## Calculated elastic constant C12, elastic constant C33, Young's modulus and Poisson's ratio: crystals of space group P-3m1

Calculations with PET-MAD-S 1.6 in UPET 0.3.1 gave elastic constant C12, elastic constant C33, Young's modulus and Poisson's ratio for 10 crystals of space group P-3m1. The table collects the results.

```
crystal   C12 (GPa)  C33 (GPa)  Young's modulus (GPa)  Poisson's ratio
Hf2TaC3         117        400                    396           0.2175
Zr3CN2          112        376                    362           0.2199
CsTlBr2          12         26                     15           0.3367
ZnSn2Te3         38         71                     42           0.3387
KAgBr2           20         45                     23           0.3510
InAuSn2          46         47                     38           0.3579
Al5Cu            72        154                     71           0.3696
Nb2Mo           109        182                    105           0.3710
Pd2Pb3           55         75                     36           0.4096
In2CuAu          78        136                     35           0.4237
```

Where the elastic constant C33 is higher, the elastic constant C12 is usually higher too. One exception is ZnSn2Te3. Its elastic constant C33 of 71 GPa exceeds the 47 GPa of InAuSn2. Its elastic constant C12, 38 GPa, is nevertheless lower than the 46 GPa of InAuSn2. The elastic constant C12 is highest for Hf2TaC3 (117 GPa). It is lowest for CsTlBr2 (12 GPa).